Results for crystals of space group Pmm2: lattice parameter b and mean nearest-neighbour distance

Listed below are 6 crystals of space group Pmm2 together with their lattice parameter b and mean nearest-neighbour distance. Each value is the result of an r2SCAN+rVV10+SOC calculation performed in the unnamed plane-wave code.

```
crystal  b (Å)  mean nearest-neighbour distance (Å)
InAu3    4.503                               2.8592
Au3Pd    4.727                               2.8106
NiIrSi2  3.465                               2.3523
AgAu3    4.797                               2.8457
CuAu3    4.599                               2.7643
NiPdSi2  3.268                               2.3511
```

- Crystals with a larger mean nearest-neighbour distance tend to have a larger lattice parameter b as well, although the relation is not strict.
- One departure from the trend concerns InAu3 and Au3Pd. With a mean nearest-neighbour distance of 2.8592 Å, InAu3 lies above Au3Pd at 2.8106 Å, but its lattice parameter b, 4.503 Å, is smaller than that of Au3Pd, 4.727 Å.
- The mean nearest-neighbour distance ranges from 2.3511 Å for NiPdSi2 to 2.8592 Å for InAu3.